This table reports the density, transverse speed of sound and elastic constant C13 of 17 crystals of three elements, calculated with rigid-ion Morse using LAMMPS. As for the mean atomic mass, it is fixed by the formula and does not depend on the calculations.

| crystal | structure | mean atomic mass (u) | density (g/cm³) | transverse speed of sound (km/s) | C13 (GPa) |
|---|---|---|---|---|---|
| ZnSiO3 | R3c | 28.3 | 5.31 | 3.8 | 73.1 |
| Zr4GeO10 | R-3m | 39.8 | 6.22 | 4.7 | 234.6 |
| ZrGeO4 | P-42_1m | 38.0 | 5.71 | 5.0 | 158.3 |
| Mg3ZnO4 | P3m1 | 25.3 | 3.51 | 3.1 | 94.5 |
| NiSnO3 | R3c | 45.1 | 6.76 | 3.9 | 125.3 |
| Mg3Al2O6 | R3m | 20.3 | 3.21 | 3.1 | 113.7 |
| GeSn3O8 | R-3 | 46.4 | 7.31 | 4.2 | 131.0 |
| Li8SnO6 | P6_3cm | 18.0 | 2.96 | 2.7 | 75.9 |
| BaLi2O2 | I4_1/amd | 36.6 | 3.74 | 2.3 | 35.0 |
| TiSiO4 | I-4 | 23.3 | 1.93 | 4.2 | 96.6 |
| Mg5Zn2O7 | R-3m | 26.0 | 4.60 | 4.8 | 100.8 |
| MgSiO3 | R3c | 20.1 | 3.75 | 5.0 | 97.7 |
| ZrGe2O6 | P-31m | 36.9 | 5.87 | 5.1 | 175.7 |
| Ca2MgO3 | P-3m1 | 25.4 | 3.45 | 4.3 | 93.2 |
| Ca2ZnO3 | P-3m1 | 32.3 | 4.44 | 3.5 | 93.0 |
| ZrGeO4 | I4_1/amd | 38.0 | 5.34 | 3.7 | 132.4 |
| CrFe3O6 | R3 | 31.6 | 5.46 | 4.6 | 159.5 |

Among these crystals, Zr4GeO10 has the highest elastic constant C13, 234.6 GPa, and BaLi2O2 the lowest elastic constant C13, 35.0 GPa. In most cases, a higher density goes together with a higher elastic constant C13.

One deviation concerns ZnSiO3 and Mg3Al2O6, where the density is higher for ZnSiO3 (5.31 g/cm³, compared with 3.21 g/cm³ for Mg3Al2O6) but the elastic constant C13 of ZnSiO3 (73.1 GPa) is lower than that of Mg3Al2O6 (113.7 GPa). Splitting the table into the 4 crystals that contain zirconium and the rest gives mean values of elastic constant C13 of 175.2 GPa and 99.2 GPa, respectively.